**Calculated minimum direct gap and ionisation energy of films that contain fluorine**

The table below lists the calculated minimum direct gap and ionisation energy of 9 films that contain fluorine, obtained with LDA in CP2K. All calculations start from structures that had already been relaxed with PBEsol.

| crystal | crystal structure | film | minimum direct gap (eV) | ionisation energy (eV) |
|---|---|---|---|---|
| NaTlGeF6(110) | F-43m | 8.8 Å | 5.2 | 7.929 |
| KF(110) | rock salt | 20.6 Å | 4.9 | 5.909 |
| CsHClF(010) | Ima2 | 10.3 Å | 4.7 | 6.712 |
| KBrF6(11-20) | R-3 | 11.3 Å | 3.7 | 9.020 |
| CdF2(110) | fluorite | 3.8 Å | 3.2 | 8.259 |
| CsBrF(110) | I4/mmm | 6.1 Å | 2.6 | 5.726 |
| Cs2InAgF6(110) | Fm-3m | 6.4 Å | 2.3 | 6.574 |
| AgHF2(11-20) | R-3m | 7.4 Å | 1.6 | 6.305 |
| Si3SnF(100) | – | 13 Å, H-capped, F at the surface | 0.8 | 7.101 |

The minimum direct gap spans from 0.8 eV for Si3SnF(100) up to 5.2 eV for NaTlGeF6(110). For these crystals, the ionisation energy and the minimum direct gap appear to vary independently of each other.